Crystals with the zinc-blende structure compared by longitudinal speed of sound, mean nearest-neighbour distance, band gap and Debye temperature

Here are 14 crystals with the zinc-blende structure, each with its longitudinal speed of sound, mean nearest-neighbour distance, band gap and Debye temperature. None of these numbers is measured. They come from PBEsol calculations that I ran in CP2K.

```
crystal  longitudinal speed of sound (km/s)  mean nearest-neighbour distance (Å)  band gap (eV)  elastic Debye temperature (K)
InSb                                   3.51                                 2.85            0.0                            193
InAs                                   4.03                                 2.66            0.0                            235
ZrC                                    6.16                                 2.19            0.4                            342
GeC                                    7.96                                 2.00            1.6                            714
InN                                    5.45                                 2.17            0.0                            365
MnTe                                   3.35                                 2.73            0.0                            158
AlN                                   10.42                                 1.90            3.2                            908
HfN                                    5.38                                 2.10            0.0                            387
CdTe                                   3.30                                 2.83            0.5                            164
GeSn                                   3.95                                 2.69            0.0                            243
HgTe                                   2.82                                 2.85            0.0                            138
CuBr                                   3.63                                 2.42            0.2                            178
TiC                                    7.59                                 2.03            0.3                            432
ScN                                    7.78                                 2.10            2.3                            496
```

If I sort the table by longitudinal speed of sound, AlN comes out on top at 10.42 km/s and HgTe at the bottom at 2.82 km/s. Crystals with a higher longitudinal speed of sound mostly turn out to have a higher Debye temperature as well. ZrC and HfN break the pattern. With 6.16 km/s, ZrC has the higher longitudinal speed of sound (against 5.38 km/s for HfN), while its Debye temperature of 342 K is lower than the 387 K of HfN. If I separate the 3 crystals that contain tellurium from the others, their mean longitudinal speed of sound comes to 3.16 km/s, compared with 5.99 km/s.

With PBEsol, calculated band gaps usually come out smaller than the measured values.